## Grüneisen parameter, lattice parameter a and estimated Vickers hardness of crystals with the zinc-blende structure

The following table contains Grüneisen parameter, lattice parameter a and estimated Vickers hardness for 11 crystals with the zinc-blende structure. The values were calculated with UPET 0.3.1 at the PET-OMAD-S level.

| crystal | Grüneisen parameter at 300 K | a (Å) | estimated Vickers hardness (GPa) |
|---|---|---|---|
| AlAs | 0.49 | 5.68 | 5.53 |
| AlP | 0.41 | 5.47 | 6.49 |
| GaP | 0.62 | 5.44 | 6.81 |
| InN | 0.75 | 4.99 | 7.80 |
| BSb | 0.81 | 5.22 | 10.72 |
| SnC | 0.87 | 5.03 | 12.09 |
| GaN | 0.85 | 4.50 | 15.12 |
| AlN | 0.76 | 4.38 | 17.32 |
| BP | 0.62 | 4.52 | 20.15 |
| SiC | 0.69 | 4.36 | 26.00 |
| BN | 0.82 | 3.60 | 50.93 |

Where the estimated Vickers hardness is higher, the lattice parameter a is, as a rule, smaller. An exception is formed by BSb and InN: the estimated Vickers hardness of BSb (10.72 GPa) is higher than that of InN (7.80 GPa), yet its lattice parameter a (5.22 Å) is larger than that of InN (4.99 Å). The series BN 50.93 GPa, AlN 17.32 GPa, GaN 15.12 GPa, InN 7.80 GPa differs only in one element, taken successively further down its group. The estimated Vickers hardness decreases at every step. The highest estimated Vickers hardness in the table is found for BN (50.93 GPa), the lowest for AlAs (5.53 GPa). For the 3 crystals that contain boron, the estimated Vickers hardness averages 27.27 GPa, whereas the remaining crystals average 12.14 GPa.